# Computed volume per atom and density across crystals that contain nickel

Below you'll find volume per atom and density of 11 crystals that contain nickel, as calculated with PET-MAD-S 1.6 in UPET. The column for mean atomic mass doesn't depend on the calculations at all, only on the formula.

```
crystal	structure	volume per atom (Å³)	density (g/cm³)	mean atomic mass (u)
CoNi2Si6	Immm	12.68	5.0	38.3
KNi2Se2	I4/mmm	20.04	5.2	62.9
TiNi	Cmcm	13.64	6.5	53.3
BaSrNiAsO6	F-43m	11.63	6.5	45.5
TlNi2S2	I4/mmm	18.23	7.0	77.2
Al3NiRu2	Pmmm	12.80	7.4	57.0
ZrNi	CsCl type	16.30	7.6	75.0
Ti6Ni16Ge7	Fm-3m	12.44	8.0	59.8
ZnNiSb	half-Heusler	16.98	8.0	81.9
YNiBi	half-Heusler	22.41	8.8	118.9
NiCu	P4/mmm	10.84	9.4	61.1
```

Crystals with a higher mean atomic mass mostly have a larger volume per atom as well, though not in every case. An exception shows up with NiCu, whose mean atomic mass of 61.1 u is higher than that of CoNi2Si6 (38.3 u). Its volume per atom, 10.84 Å³, is nonetheless smaller than the 12.68 Å³ of CoNi2Si6.

Ti6Ni16Ge7 and TiNi break the pattern as well. The mean atomic mass of Ti6Ni16Ge7 is higher, at 59.8 u compared with 53.3 u, but its volume per atom (12.44 Å³) is smaller than that of TiNi (13.64 Å³). For NiCu the volume per atom is 10.84 Å³, the smallest in the set, whereas YNiBi reaches 22.41 Å³, the largest.